Notes on crystals of space group P-4m2: band gap and mean nearest-neighbour distance

This table lists the band gap and mean nearest-neighbour distance of 7 crystals of space group P-4m2. All values were calculated with r2SCAN+SOC in the unnamed code.

```
crystal      band gap (eV)  mean nearest-neighbour distance (Å)
Th2AsPTe2            0.000                                3.081
In3AgAs2Se2          0.000                                2.637
HgPbS2               0.682                                2.642
Ti2PdPtGe2           0.786                                2.564
ZnCdTe2              1.081                                2.708
YTaO4                2.870                                2.096
Hf3SnO8              3.257                                2.043
```

Compare the mean nearest-neighbour distance with the band gap. On the whole, a larger mean nearest-neighbour distance comes with a smaller band gap. Take ZnCdTe2 and In3AgAs2Se2. The mean nearest-neighbour distance of ZnCdTe2 is larger, 2.708 Å against 2.637 Å. But its band gap is larger, 1.081 eV against 0.000 eV.